**Table of elastic constant C11 and mean nearest-neighbour distance for crystals of four elements**

Listed below are the elastic constant C11 and mean nearest-neighbour distance of 14 crystals of four elements. All values were calculated with MACE-MPA-0 in MACE.

\begin{tabular}{lrrr}
\hline
crystal & structure & C11 (GPa) & mean nearest-neighbour distance (Å) \\
\hline
GaCoNiCu & F-43m & 155.71 & 2.483 \\
Ta3Pt3SiGe2 & P-6 & 275.36 & 2.505 \\
Hf2Nb3VN6 & P3m1 & 386.06 & 2.183 \\
NbAlW3N5 & P3m1 & 579.60 & 2.135 \\
Ti2AlGaO6 & R3 & 318.21 & 1.931 \\
Cs4ZnAsP & R3m & 20.20 & 3.027 \\
ZrVSiC & P4/mmm & 265.31 & 2.350 \\
AlGa5SbAs5 & P3m1 & 102.56 & 2.498 \\
ZnCd5Se4S2 & R3 & 66.23 & 2.544 \\
ScGaIn2Te6 & P-6m2 & 42.71 & 2.868 \\
BaPbSO2 & P4/mmm & 94.15 & 2.487 \\
BaHfGa2O6 & P4/mmm & 256.25 & 2.075 \\
ZnCrFeCo & F-43m & 125.77 & 2.538 \\
Sr2HfGeO6 & Fm-3m & 297.74 & 2.112 \\
\hline
\end{tabular}

- Cs4ZnAsP has the largest mean nearest-neighbour distance in the table (3.027 Å), and Ti2AlGaO6 has the smallest mean nearest-neighbour distance (1.931 Å).
- Crystals with a larger mean nearest-neighbour distance tend to have a lower elastic constant C11.
- Against this tendency, Ta3Pt3SiGe2 has a larger mean nearest-neighbour distance than GaCoNiCu (2.505 Å and 2.483 Å) and still a higher elastic constant C11 (275.36 GPa and 155.71 GPa).